**A table of crystals of space group R3m: densities of states near the Fermi level**

Using PBEsol in Quantum ESPRESSO 7.5, we calculated the densities of states near the Fermi level of 9 crystals of space group R3m, and the results are collected in the table below. Each structure had first been relaxed with PBE, a separate method from that used for the calculations themselves. The mean atomic mass needs no calculation of this kind, as it follows from the formula alone.

```
crystal    DOS within 0.2 eV of the Fermi level (states/eV per atom)  mean atomic mass (u)
Ge3Pb3C2                                                        0.26                107.94
SiSn2Pb7                                                        0.28                171.59
Si3Ge3C2                                                        0.15                 40.77
MnCrTe2                                                         0.49                 90.53
Ag3Au3Sn2                                                       0.22                143.99
Pt4Si3Ge                                                        0.23                117.15
HfNbCN                                                          0.34                 74.35
ZrNbCN                                                          0.34                 52.54
TiNbCN                                                          0.35                 41.70
```

No crystal in the table has a density of states near the Fermi level above that of MnCrTe2, which comes to 0.49 states/eV per atom, and none falls below that of Si3Ge3C2, at 0.15 states/eV per atom. The mean atomic mass and the density of states near the Fermi level show no clear relation to each other here. Those 3 crystals that contain germanium come out at 0.21 states/eV per atom for the mean density of states near the Fermi level, and the remaining crystals at 0.34 states/eV per atom. These results do not reveal whether each crystal can be produced in practice. A few of them exist only on paper.